**Calculated volumes per atom of crystals of space group I4/mmm that contain nitrogen**

In this table you will find 16 crystals of space group I4/mmm that contain nitrogen. I computed their volumes per atom with PBE, running VASP. I have included the mean atomic mass, but it was not calculated in the same sense as the other columns. It comes from the formula alone. The densities I get from PBE are usually slightly too low, because the volumes come out slightly larger than measured.

```
crystal  volume per atom (Å³)  mean atomic mass (u)
YAl3N4                   10.4                 28.23
Ba4Sb2N                  37.6                115.26
Si4N                     16.7                 25.27
AlB2N3                    6.7                 15.10
Ca2Sn2N                  22.3                 66.32
CsN2                     27.9                 53.64
AlGa2N3                   9.3                 34.74
Ca2Zr2N                  30.1                 55.32
CrN2                     10.3                 26.67
Y3AlN4                   13.5                 43.72
Al2GaN3                   8.9                 27.62
Zr2MnN2                  12.4                 53.08
NiN2                      8.4                 28.90
MgZr2N2                  18.7                 46.95
RbN                      28.5                 49.74
MgSn2N2                  28.0                 57.95
```

If we sort the table by volume per atom, AlB2N3 comes at one end with 6.7 Å³ and Ba4Sb2N at the other with 37.6 Å³. Where the volume per atom is larger, the mean atomic mass is mostly higher as well.

Compare Si4N and AlGa2N3. The volume per atom is 16.7 Å³ for Si4N and 9.3 Å³ for AlGa2N3, the mean atomic mass 25.27 u and 34.74 u. Here the crystal with the larger volume per atom has the lower mean atomic mass, contrary to the trend. The mean volume per atom is 9.8 Å³ for the 5 crystals that contain aluminium and 21.9 Å³ for all others.